**Table of band gap and effective electron mass for crystals that contain zirconium**

We calculate the band gap and effective electron mass of 11 crystals that contain zirconium with PBEsol, using SIESTA 5.4.2, and collect the results in the table below. The crystal structures used here are relaxed beforehand with r2SCAN. The column for mean atomic mass comes from the formula alone.

\begin{tabular}{lrrrr}
\hline
crystal & structure & band gap (eV) & electron mass (mₑ) & mean atomic mass (u) \\
\hline
ZrHfPb2O6 & Pmm2 & 2.1 & 0.3 & 78.0 \\
ZrHfO4 & Pmmm & 3.4 & 0.7 & 55.6 \\
BaZrO3 & cubic perovskite & 3.0 & 0.5 & 55.3 \\
CaZr2PbO6 & Pmm2 & 3.2 & 0.9 & 52.6 \\
Na2Zr3Cl8 & R3m & 0.4 & 3.0 & 46.4 \\
KLaZr2O6 & P4/mmm & 2.9 & 0.5 & 45.6 \\
Mg2ZrHfO6 & P4/mmm & 0.7 & 0.2 & 41.4 \\
SrCaZr2O6 & P4/mmm & 3.2 & 0.5 & 40.6 \\
CaZrO3 & Cm & 3.0 & 1.2 & 35.9 \\
Zr3Si3N8 & C2 & 1.5 & 0.7 & 33.6 \\
ZrSi2GeO8 & C2 & 4.6 & 0.7 & 29.0 \\
\hline
\end{tabular}

The band gap ranges from 0.4 eV for Na2Zr3Cl8 to 4.6 eV for ZrSi2GeO8. Across the table, effective electron mass and band gap vary without a clear pattern between them.